The unnamed code was used with r2SCAN for all entries. The table holds change in volume per atom, gap between filled and empty levels and substitution energy. It covers 11 point defects in crystals that contain caesium.

| crystal | crystal structure | defect | change in volume (%) | gap between filled and empty levels (eV) | substitution energy (eV) |
|---|---|---|---|---|---|
| CsFeS2 | Immm | N-doped, cell of 32 atoms | -2.13 | 0.2 | 2.5 |
| Cs2TeCl6 | Fm-3m | In-doped, cell of 36 atoms | -1.37 | 0.0 | -1.5 |
| Cs2LiYCl6 | Fm-3m | Tl-doped, cell of 40 atoms | -0.82 | 5.5 | 2.5 |
| Cs4AgAu3O4 | Fmm2 | Co-doped, cell of 36 atoms | -0.61 | 0.5 | -0.1 |
| Cs2PtI6 | Fm-3m | Ga-doped, cell of 36 atoms | -0.54 | 0.0 | -0.2 |
| CsCaH3 | R-3m | Y-doped, −1% biaxial strain in the (111) plane, cell of 35 atoms | -0.25 | 0.0 | 1.0 |
| CsAgC2 | P4_2/mmc | As-doped, cell of 32 atoms | 0.09 | 0.3 | 1.6 |
| Cs2SiF6 | Fm-3m | Ge-doped, cell of 36 atoms | 0.80 | 7.6 | 3.7 |
| Cs2RbF3 | Fmmm | Se-doped, −1.2% biaxial strain in the (110) plane, cell of 30 atoms | 2.48 | 0.9 | 5.0 |
| Cs3RbF4 | Pm-3m | Ba-doped, cell of 32 atoms | 3.60 | 0.0 | 0.4 |
| CsPH2O4 | P2_1/m | Ge-doped, cell of 32 atoms | 6.45 | 0.4 | 4.8 |

The substitution energy tends to follow the gap between filled and empty levels. Crystals whose gap between filled and empty levels is larger mostly have a substitution energy that is higher. An exception is Co-doped Cs4AgAu3O4 compared with N-doped CsFeS2. Its gap between filled and empty levels is larger: 0.5 eV versus 0.2 eV. Its substitution energy is lower: -0.1 eV versus 2.5 eV. Tl-doped Cs2LiYCl6 and Ge-doped CsPH2O4 break the tendency too. Tl-doped Cs2LiYCl6 has the larger gap between filled and empty levels, with 5.5 eV against 0.4 eV. Yet its substitution energy is lower. It is 2.5 eV, against 4.8 eV for Ge-doped CsPH2O4.

Each defect is neutral. The energies assume that atoms go to or come from the pure elements.